The table below lists the maximum shift of a host atom, outward shift of the neighbours and defect formation energy of 10 point defects in crystals that contain oxygen, as calculated with r2SCAN in the unnamed code.

| crystal | crystal structure | defect | max. shift of a host atom (Å) | mean outward shift of neighbours (Å) | defect formation energy (eV) |
|---|---|---|---|---|---|
| LiTi2O4 | spinel | O vacancy, cell of 27 atoms | 0.2 | 0.048 | 6.32 |
| ScZn3GaO6 | R3m | O vacancy (site 1 of 6), cell of 32 atoms | 0.1 | -0.128 | 4.51 |
| Ba2LaNbO6 | C2/m | Nb-on-La antisite, cell of 40 atoms | 0.5 | -0.268 | 3.13 |
| Zn2SnO4 | spinel | Zn-on-Sn antisite, cell of 28 atoms | 0.0 | 0.012 | 3.48 |
| SrTaO3 | cubic perovskite | Sr-on-Ta antisite, cell of 40 atoms | 0.2 | 0.153 | 1.47 |
| Al2Ga2GeO8 | C2/m | O vacancy (next to 2 Al and 1 Ge), cell of 25 atoms | 0.2 | -0.008 | 5.78 |
| Al2O3 | C2/m | O vacancy (site 2 of 3), cell of 59 atoms | 0.1 | -0.069 | 6.80 |
| AlGa3O6 | R3 | O vacancy (site 2 of 2), cell of 39 atoms | 0.5 | -0.066 | 5.71 |
| Sr3Ir2O7 | Ccce | Ir vacancy, cell of 47 atoms | 0.6 | 0.064 | 1.92 |
| LiAlO2 | P4_12_12 | Al vacancy, cell of 31 atoms | 0.3 | 0.163 | 13.51 |

In this set of crystals, the maximum shift of a host atom shows no clear dependence on the outward shift of the neighbours.

The energies listed apply to neutral defects, where atoms are exchanged with the pure elements.